The following table holds the maximum zone-centre phonon frequency without LO shift, mean nearest-neighbour distance and minimum optical phonon frequency of 17 crystals of space group P-6m2 that contain oxygen. All values come from calculations with MACE-MPA-0 in MACE.

```
crystal    max. phonon at Γ, no LO shift (cm⁻¹)  mean nearest-neighbour distance (Å)  min. optical phonon at Γ (cm⁻¹)
BaCaO2                                      429                                2.574                           102.33
SrCaO2                                      467                                2.501                           133.74
CaPbO2                                      412                                2.494                            84.65
La2HfN2O2                                   540                                2.288                            20.79
KYMo2O6                                     694                                2.201                          -265.25
BaCaTi2O6                                   687                                2.145                          -197.50
La2YAlO6                                    836                                2.127                          -187.05
Y2AgAuO4                                    636                                2.121                            38.72
KZn4PO3                                     543                                2.114                           -38.60
La2LuAlO6                                   817                                2.106                          -173.35
Sc2RuN2O2                                   541                                2.085                          -109.51
Lu2GaInO6                                   661                                2.069                           -45.68
Ga2CdSnO6                                   642                                2.042                          -203.97
YSc2AlO6                                    787                                2.034                          -167.22
Li2NbAgO4                                   694                                2.025                           -67.26
Sc2AlInO6                                   737                                2.016                          -122.48
Ga2CuAuO4                                   638                                1.984                            46.25
```

Sorting by maximum zone-centre phonon frequency without LO shift, we find that the minimum optical phonon frequency mostly falls as the maximum zone-centre phonon frequency without LO shift rises. A case that does not fit is the comparison of Sc2AlInO6 (maximum zone-centre phonon frequency without LO shift 737 cm⁻¹, minimum optical phonon frequency -122.48 cm⁻¹) with Ga2CdSnO6 (maximum zone-centre phonon frequency without LO shift 642 cm⁻¹, minimum optical phonon frequency -203.97 cm⁻¹), where the higher maximum zone-centre phonon frequency without LO shift is accompanied by a higher minimum optical phonon frequency.

Each negative frequency in the table represents an imaginary phonon frequency. Its presence tells us that the structure, in this form, is not stable.